The table lists the mean nearest-neighbour distance and surface energy of 14 films that contain silicon. We calculate all values with MACE-MPA-0 in MACE.

| crystal | crystal structure | film | mean nearest-neighbour distance (Å) | surface energy (J/m²) |
|---|---|---|---|---|
| Ba3Al2Si2(010) | Immm | 5.0 Å | 2.84 | 0.49 |
| ThSi2(110) | I4_1/amd | 5.8 Å | 2.60 | 1.01 |
| WSiGe(010) | Cm | 6.9 Å | 2.59 | 1.54 |
| W3Si4Ge2(010) | C2/m | 9.2 Å | 2.57 | 1.68 |
| TiMoSi2Ge2(100) | C2 | 8.4 Å | 2.57 | 1.54 |
| NdRh2Si2(100) | I4/mmm | 4.1 Å | 2.49 | 1.54 |
| PdPtSi2(010) | Pmc2_1 | 6.0 Å | 2.37 | 1.70 |
| NiSi(100) | Pnma | 12.7 Å | 2.29 | 2.04 |
| CoNiSi(110) | half-Heusler | 5.7 Å | 2.29 | 1.51 |
| Co2SiGe(001) | P2_1 | 4.5 Å | 2.29 | 1.66 |
| Co2NiSi6(10-10) | P-3m1 | 6.5 Å | 2.28 | 1.62 |
| SnGeSiC(11-20) | R3m | 5.6 Å | 2.04 | 0.96 |
| Si3C(11-20) | P3m1 | 3.4 Å | 1.91 | 0.77 |
| NbSi2C3(11-20) | P3m1 | 7.9 Å | 1.89 | 2.01 |

For this set of crystals, knowing the surface energy tells us little about the mean nearest-neighbour distance. The largest mean nearest-neighbour distance we find is that of Ba3Al2Si2(010), 2.84 Å, and the smallest mean nearest-neighbour distance is that of NbSi2C3(11-20), 1.89 Å.